This table contains calculated values of mean nearest-neighbour distance and lattice parameter c for 8 crystals of space group I-42m that contain phosphorus. All calculations were done in ABINIT using PBEsol.

\begin{tabular}{lrr}
\hline
crystal & mean nearest-neighbour distance (Å) & c (Å) \\
\hline
Ga4Bi2SbP & 2.51 & 12.1255 \\
Ga4SbAs2P & 2.42 & 11.3916 \\
AlGa2InP4 & 2.38 & 11.1276 \\
Ga3InP4 & 2.38 & 11.0833 \\
LiAg2PS4 & 2.23 & 10.5262 \\
NaAg2PS4 & 2.27 & 9.3951 \\
KAg2PS4 & 2.32 & 8.2906 \\
TlAg2PS4 & 2.32 & 8.1084 \\
\hline
\end{tabular}

With 2.51 Å, Ga4Bi2SbP has the largest mean nearest-neighbour distance in the table, while LiAg2PS4 has the smallest, 2.23 Å. The lattice parameter c and the mean nearest-neighbour distance tend to increase together: crystals with a larger lattice parameter c mostly have a larger mean nearest-neighbour distance.

The trend is broken by LiAg2PS4 and TlAg2PS4. With 10.5262 Å, LiAg2PS4 has a larger lattice parameter c than TlAg2PS4 with 8.1084 Å, but the mean nearest-neighbour distance of LiAg2PS4 (2.23 Å) is smaller than that of TlAg2PS4 (2.32 Å). For LiAg2PS4 2.23 Å, NaAg2PS4 2.27 Å, KAg2PS4 2.32 Å, where only one element changes down its group, the mean nearest-neighbour distance becomes larger at every step.